Crystals of three elements, computed band gaps

Calculated values of band gaps for 13 crystals of three elements follow. Method: HSE03. Program: the unnamed code. The structures used here were first relaxed with PBEsol. Mean atomic mass is taken from the formula, not from the calculations.

| crystal | structure | mean atomic mass (u) | band gap (eV) |
|---|---|---|---|
| ZnCr3N | Pm-3m | 47.08 | 0.00 |
| Zr3VO8 | Pm-3m | 37.72 | 0.00 |
| LiNiO2 | R-3m | 24.41 | 0.00 |
| LiMg2O4 | Imma | 17.08 | 0.00 |
| MgHg7O8 | P3m1 | 97.28 | 0.00 |
| InCu7O4 | C2/m | 51.97 | 0.91 |
| Sc4AlN5 | I4/m | 27.68 | 1.11 |
| ZnCdO2 | P-4m2 | 52.45 | 1.25 |
| Mg5Sn2O7 | C2/m | 33.64 | 1.54 |
| NaBiS2 | R-3m | 74.02 | 1.98 |
| HfGeO4 | Cmmm | 52.52 | 3.14 |
| Ce3HfO8 | C2/m | 60.57 | 3.36 |
| AlFeO3 | R32 | 26.16 | 3.62 |

Sorting by the mean atomic mass gives no recognizable order in the band gap. InCu7O4 (51.97 u) and HfGeO4 (52.52 u) match in mean atomic mass. Their band gap differs: 0.91 eV for InCu7O4, 3.14 eV for HfGeO4.